Outward shift of the neighbours and maximum shift of a host atom in a set of point defects in crystals that contain carbon

The table below lists the outward shift of the neighbours and maximum shift of a host atom of 12 point defects in crystals that contain carbon, all calculated with MACE-MPA-0 in MACE.

| crystal | crystal structure | defect | mean outward shift of neighbours (Å) | max. shift of a host atom (Å) |
|---|---|---|---|---|
| ZrHf2C3 | P-3m1 | Zr vacancy, cell of 23 atoms | 0.1 | 0.085 |
| GeSiC2 | P3m1 | Ge-on-C antisite (next to 4 Si), cell of 32 atoms | 0.3 | 0.306 |
| Ti4CN3 | Cmmm | Ti vacancy (next to 1 C and 5 N), cell of 31 atoms | 0.1 | 0.081 |
| Hf3MoC4 | R-3m | C vacancy (next to 6 Hf), cell of 31 atoms | 0.1 | 0.097 |
| SiC | wurtzite | C vacancy, cell of 47 atoms | −0.1 | 0.062 |
| TiCrC2 | R-3m | Cr vacancy, cell of 27 atoms | 0.1 | 0.068 |
| TiSiC2 | P3m1 | C-on-Si antisite, cell of 36 atoms | −0.3 | 0.373 |
| NbVC2 | P-6m2 | Nb vacancy, cell of 35 atoms | 0.1 | 0.234 |
| Nb2GaC | P6_3/mmc | Nb vacancy, cell of 31 atoms | 0.0 | 0.077 |
| Si4SnC5 | R3m | Sn-on-Si antisite (site 4 of 4), cell of 40 atoms | 0.2 | 0.185 |
| Ge2Sn5C3 | P3m1 | Ge vacancy (site 1 of 2), cell of 29 atoms | −0.3 | 0.367 |
| HfTaCN | R3m | Hf-on-Ta antisite, cell of 28 atoms | 0.0 | 0.035 |

The outward shift of the neighbours and the maximum shift of a host atom do not appear to be connected in any evident way here. If we separate out the 3 crystals that contain hafnium, their mean maximum shift of a host atom is 0.072 Å, against 0.195 Å for the rest.